Table: density of states near the Fermi level and work function of films that contain silicon

We calculated density of states near the Fermi level and work function for 12 films that contain silicon. The method was PBE and the program was CP2K. The results are collected in the table below. The atomic positions and cell shapes had already been relaxed with PBEsol. The present calculations start from those structures.

```
crystal,crystal structure,film,DOS within 0.2 eV of the Fermi level (states/eV per atom),work function (eV)
Si2Ge3Pb(010),Imm2,6.1 Å,0.29,4.5
Ni2Si(100),Pnma,7.4 Å,0.64,4.7
WSi2(110),I4/mmm,15.9 Å,0.40,4.4
CoPtSi2(001),P2_1,14.1 Å,0.34,5.1
MoSiGe(100),I4mm,4.9 Å,0.93,4.8
Zr3Ru2WSi3(010),Amm2,5.9 Å,0.94,4.0
TaSi3C4(11-20),P3m1,7.9 Å,0.17,4.2
ZrTiSi2(010),Pmn2_1,20.1 Å,0.46,2.5
CoNiSi2Ge2(11-20),R-3m,3.9 Å,0.46,4.3
ZnRu2Si(110),P4/mmm,4.1 Å,1.34,4.7
NiPdSi2(010),Pmc2_1,17.5 Å,0.41,4.3
ScCo2Si2(100),I4/mmm,3.7 Å,0.91,4.5
```

We find no clear trend connecting density of states near the Fermi level and work function for these crystals.